The mean nearest-neighbour distance and surface energy of 12 films with (010) faces are collected here. Each value is the result of a calculation with PET-MAD-S 1.6 in UPET 0.3.1.

```
crystal        crystal structure    film  mean nearest-neighbour distance (Å)  surface energy (J/m²)
W5Mo(010)                   Cmmm   4.5 Å                                 2.61                  3.357
YHfCoNi(010)              Pmc2_1  15.4 Å                                 2.55                  1.587
WMo3Si8(010)                Immm  11.7 Å                                 2.54                  2.104
HfTiSi2(010)              Pmc2_1  15.4 Å                                 2.50                  2.478
TiIrSi(010)                 Pnma   5.8 Å                                 2.49                  2.662
ZrRuP(010)                  Pnma   5.8 Å                                 2.46                  2.465
TaNbP2(010)                 Imm2   6.7 Å                                 2.45                  2.758
TiCoSi(010)                 Pnma   3.7 Å                                 2.31                  2.590
CaZnF4(010)                 Cmmm   7.1 Å                                 2.05                  0.532
Ti2Al2CN(010)               Imm2   4.2 Å                                 2.05                  1.515
HfTiO4(010)               P2_1/m   5.8 Å                                 1.85                  0.513
KClO3(010)                P2_1/m  16.8 Å                                 1.74                  0.237
```

The surface energy mostly follows the mean nearest-neighbour distance. A larger mean nearest-neighbour distance usually comes with a higher surface energy. Compare YHfCoNi(010) with TaNbP2(010). With 2.55 Å against 2.45 Å, YHfCoNi(010) has the larger mean nearest-neighbour distance. Its surface energy, however, is lower, at 1.587 J/m² against 2.758 J/m². At one end of the mean nearest-neighbour distance column stands W5Mo(010) with 2.61 Å. At the other end stands KClO3(010) with 1.74 Å.